The table lists the densities of states near the Fermi level of 10 crystals of four elements, calculated with rSCAN in VASP. Structure relaxation had been done beforehand with PBEsol. Unlike the other values, the mean atomic mass comes directly from the formula.

```
crystal	structure	DOS within 0.2 eV of the Fermi level (states/eV per atom)	mean atomic mass (u)
BaPd2TeC	P4mm	0.4	98
GaInSbAs	P3m1	0.1	95
HfSnNO	R3m	0.1	82
NbWSi3Ge	Amm2	0.2	72
TiNbPb2O6	P4/mmm	0.2	65
LaFePO	P4/nmm	0.4	60
ZrTiTaN3	P3m1	0.4	60
TiVSi2Ge2	F222	0.3	50
ZrTiMoN3	P3m1	0.5	46
KScNb2O6	I-42m	0.6	37
```

In general, the density of states near the Fermi level decreases as the mean atomic mass increases, though not in every case. Compare BaPd2TeC and TiNbPb2O6. With 98 u, the mean atomic mass of BaPd2TeC is higher than the 65 u of TiNbPb2O6, yet its density of states near the Fermi level, 0.4 states/eV per atom, is higher than 0.2 states/eV per atom.